### Table of maximum gap near the Fermi level, change in volume per atom and substitution energy for point defects in crystals that contain cobalt

The following table gives maximum gap near the Fermi level, change in volume per atom and substitution energy for 8 point defects in crystals that contain cobalt. Each value is a calculated one. The method is r2SCAN, and the program is VASP.

<table>
<tr><th>crystal</th><th>crystal structure</th><th>defect</th><th>max. gap near the Fermi level (eV)</th><th>change in volume (%)</th><th>substitution energy (eV)</th></tr>
<tr><td>Zn2Co3O8</td><td>P6_3mc</td><td>Mg-doped, cell of 26 atoms</td><td>0.470</td><td>0.171</td><td>-2.50</td></tr>
<tr><td>CoSbS</td><td>P2_13</td><td>Cl-doped, cell of 24 atoms</td><td>0.686</td><td>1.291</td><td>1.00</td></tr>
<tr><td>CoAsS</td><td>P2_13</td><td>Se-doped, cell of 24 atoms</td><td>0.970</td><td>0.570</td><td>0.63</td></tr>
<tr><td>ZrCoSb</td><td>half-Heusler</td><td>Si-doped, cell of 24 atoms</td><td>1.093</td><td>-1.516</td><td>0.92</td></tr>
<tr><td>CoH4Cl2O2</td><td>C2/m</td><td>Fe-doped, cell of 36 atoms</td><td>1.289</td><td>0.363</td><td>-0.20</td></tr>
<tr><td>Hf4CoIr3Sb4</td><td>P-43m</td><td>Bi-doped, cell of 24 atoms</td><td>1.300</td><td>0.712</td><td>1.09</td></tr>
<tr><td>Ti4Co4SbAs3</td><td>P-43m</td><td>Ta-doped, cell of 24 atoms</td><td>1.321</td><td>0.752</td><td>1.67</td></tr>
<tr><td>Cr2CoO4</td><td>spinel</td><td>Cu-doped, cell of 28 atoms</td><td>1.374</td><td>-0.141</td><td>1.40</td></tr>
</table>

The maximum gap near the Fermi level is largest for Cu-doped Cr2CoO4, at 1.374 eV. It is smallest for Mg-doped Zn2Co3O8, at 0.470 eV. The maximum gap near the Fermi level tends to follow the substitution energy. When the substitution energy is higher, the maximum gap near the Fermi level is mostly larger. Cl-doped CoSbS and Fe-doped CoH4Cl2O2 break the pattern. The substitution energy is 1.00 eV for Cl-doped CoSbS and -0.20 eV for Fe-doped CoH4Cl2O2. The maximum gap near the Fermi level is 0.686 eV for Cl-doped CoSbS and 1.289 eV for Fe-doped CoH4Cl2O2, so that of Cl-doped CoSbS is smaller. The defect energies assume neutral defects. Atoms are exchanged with the pure elements.